The following table summarises the mean nearest-neighbour distance, minimum direct gap and effective hole mass obtained so far for 11 sheets that contain antimony. Every value comes from a calculation with r2SCAN+D3(BJ), run in VASP 6.6.1.

| crystal | form | mean nearest-neighbour distance (Å) | minimum direct gap (eV) | hole mass (mₑ) |
|---|---|---|---|---|
| SbPO4 | single layer | 1.6078 | 5.1 | 1.346 |
| InSbS | 2 layers | 2.6233 | 1.8 | 0.959 |
| AgSbP2Se6 | 2 layers | 2.3153 | 1.7 | 1.024 |
| Bi3SbTe6 | single layer | 3.0538 | 1.3 | 0.525 |
| BiSb3Te2Se4 | single layer | 2.8131 | 1.3 | 0.720 |
| Bi2Sb2Te5S | single layer | 2.9399 | 1.2 | 0.457 |
| Sb4Te2Se3S | single layer | 2.8392 | 1.1 | 0.513 |
| BiSb3Te6 | single layer | 3.0147 | 1.1 | 0.501 |
| BiSb5Te7Se2 | single layer | 2.9560 | 1.0 | 0.412 |
| Sb4Te4SeS | single layer | 2.8691 | 1.0 | 0.289 |
| BiSb3Te4Se2 | 2 layers | 2.9710 | 0.7 | 0.498 |

Among these crystals, SbPO4 has the largest effective hole mass, at 1.346 mₑ, while Sb4Te4SeS has the smallest, at 0.289 mₑ. In most cases, the crystals whose effective hole mass is larger are also those whose minimum direct gap is larger.

The comparison between Sb4Te2Se3S and Bi2Sb2Te5S runs the other way. Although the effective hole mass of Sb4Te2Se3S is larger, at 0.513 mₑ against 0.457 mₑ, its minimum direct gap is smaller, at 1.1 eV against 1.2 eV. For the rest of the table the mean effective hole mass is 1.110 mₑ, whereas for the 8 crystals that contain tellurium it is 0.489 mₑ.